Calculations with r2SCAN in VASP provided the maximum atomic spin moment and maximum gap near the Fermi level of 17 point defects in crystals that contain chlorine, which are listed in the table below. The geometries had been optimized with PBE prior to the calculations reported here.

```
crystal    crystal structure                                                            defect  max. spin moment of an atom (μB)  max. gap near the Fermi level (eV)
Rb3Mn2Cl7             I4/mmm                                 Mn interstitial, cell of 25 atoms                               4.5                                1.38
Rb2TiCl6               Fm-3m                                         W-doped, cell of 36 atoms                               1.7                                2.07
RbNiCl3             P6_3/mmc                                 Ni interstitial, cell of 31 atoms                               1.6                                0.72
BaMgCl2F2                 Cm                                         O-doped, cell of 24 atoms                               0.7                                3.00
Na6BrCl5                Cmmm                                        Pb-doped, cell of 24 atoms                               0.5                                3.61
MgCl2               P4_2/mnm  S-doped, −1% biaxial strain in the (001) plane, cell of 24 atoms                               0.5                                3.44
Li3BrCl2                P3m1                                                          12.5% Se                               0.5                                4.22
BaClF                 P4/nmm                                        Te-doped, cell of 24 atoms                               0.5                                3.55
CsRbCl2O6                R3m                        Cl vacancy (site 2 of 2), cell of 29 atoms                               0.4                                2.62
PbICl                   Pnma                                        Se-doped, cell of 24 atoms                               0.4                                2.53
Y4AsClO4                P2/m                         Y vacancy (site 2 of 2), cell of 29 atoms                               0.2                                1.06
MgCdPCl           I2_12_12_1                                 Cl interstitial, cell of 33 atoms                               0.2                                1.38
Cs2Rb2PCl               R-3m                                        Se-doped, cell of 24 atoms                               0.1                                0.28
Li5PCl2                 P2/m                                        Mg-doped, cell of 32 atoms                               0.1                                0.90
Zr2BrN2Cl                  –                                 Bi-doped, sheet, cell of 24 atoms                               0.1                                1.94
AlCl3                      –                                 Cd-doped, sheet, cell of 32 atoms                               0.1                                5.49
ScAlCl6                  R-3                                        Hg-doped, cell of 32 atoms                               0.1                                2.83
```

With 5.49 eV, the maximum gap near the Fermi level of Cd-doped AlCl3 is the largest in the table. That of Se-doped Cs2Rb2PCl, 0.28 eV, is the smallest. Here the maximum gap near the Fermi level varies without clear regard to the maximum atomic spin moment. Averaged over the 3 crystals that contain phosphorus, the maximum gap near the Fermi level is 0.85 eV. For the remaining crystals the mean is 2.75 eV.